The following table gives calculated values for the mean nearest-neighbour distance, minimum direct gap and energy above the bulk of 10 sheets that contain selenium. The calculations were carried out in CP2K with optB88-vdW.

| crystal | form | mean nearest-neighbour distance (Å) | minimum direct gap (eV) | energy above the bulk (J/m²) |
|---|---|---|---|---|
| GaIn3Se4 | 2 layers | 2.620 | 0.893 | 0.327 |
| Hf3Se5S | single layer | 2.624 | 1.584 | 0.371 |
| HfSe2 | single layer | 2.681 | 1.511 | 0.387 |
| BiSbTeSe2 | 2 layers | 2.966 | 0.594 | 0.408 |
| W2Se3S | 2 layers | 2.494 | 1.472 | 0.417 |
| HfSeS | 3 layers | 2.587 | 0.809 | 0.423 |
| HfPtSe2S2 | single layer | 2.494 | 0.968 | 0.439 |
| PtSe2 | 2 layers | 2.546 | 0.953 | 0.443 |
| W2SeS3 | 2 layers | 2.443 | 1.390 | 0.482 |
| Ge2SeS | 2 layers | 2.515 | 1.454 | 0.531 |

Among these crystals, the energy above the bulk is highest for Ge2SeS and lowest for GaIn3Se4, with values of 0.531 J/m² and 0.327 J/m² respectively. Broadly speaking, the mean nearest-neighbour distance decreases as the energy above the bulk increases in this set, so that a higher energy above the bulk generally means a smaller mean nearest-neighbour distance. The trend does not hold for BiSbTeSe2 and GaIn3Se4. Although the energy above the bulk of BiSbTeSe2 is higher (0.408 J/m² compared with 0.327 J/m²), its mean nearest-neighbour distance of 2.966 Å is larger than the 2.620 Å of GaIn3Se4. If we separate the 6 crystals that contain sulfur from the rest, we find an average energy above the bulk of 0.444 J/m² for this group and 0.391 J/m² for the remaining crystals.